Calculated work function and density of states near the Fermi level of 15 films that contain nickel are given below. Method: r2SCAN. Program: the unnamed code. The calculations use structures relaxed earlier with PBEsol.

| crystal | crystal structure | film | work function (eV) | DOS within 0.2 eV of the Fermi level (states/eV per atom) |
|---|---|---|---|---|
| Ni5Cu2Pd3(110) | – | 9 Å, Cu at the surface | 4.687 | 1.12 |
| Ni3Pd(110) | Pmmm | 8.3 Å | 4.850 | 1.09 |
| Ni5Pd(100) | C2/m | 7.5 Å | 4.249 | 1.02 |
| FeNi(110) | P4/mmm | 3.5 Å | 4.600 | 0.90 |
| CoNiCu(100) | I4mm | 4.9 Å | 4.350 | 0.82 |
| Ni2Cu3(10-11) | R-3m | 8.6 Å | 4.686 | 0.82 |
| Th5Ni4Pd6Si10(100) | – | 10 Å, Ni at the surface | 3.913 | 0.65 |
| Ni2AsP(11-20) | P-6m2 | 5.2 Å | 5.039 | 0.61 |
| MnFeNiPt(110) | P4mm | 9.5 Å | 4.645 | 0.59 |
| Ni4BiAs3(100) | Imm2 | 7.3 Å | 4.840 | 0.53 |
| NiPtSiGe(100) | Pmn2_1 | 7.0 Å | 4.867 | 0.45 |
| Al2NiPt(100) | P2_1 | 4.7 Å | 4.677 | 0.44 |
| ZnAl4Ni(100) | I422 | 9.1 Å | 4.212 | 0.39 |
| Al4Ni3(001) | C2/m | 18.6 Å | 4.766 | 0.38 |
| Ni3PtSi4(001) | – | 9 Å, Pt at the surface | 4.933 | 0.29 |

Density of states near the Fermi level: maximum 1.12 states/eV per atom (Ni5Cu2Pd3(110)), minimum 0.29 states/eV per atom (Ni3PtSi4(001)). Work function and density of states near the Fermi level show no clear relation in this table. For Ni3Pd(110) and NiPtSiGe(100), work function is almost the same (4.850 eV, 4.867 eV), while density of states near the Fermi level is clearly not (1.09 states/eV per atom, 0.45 states/eV per atom).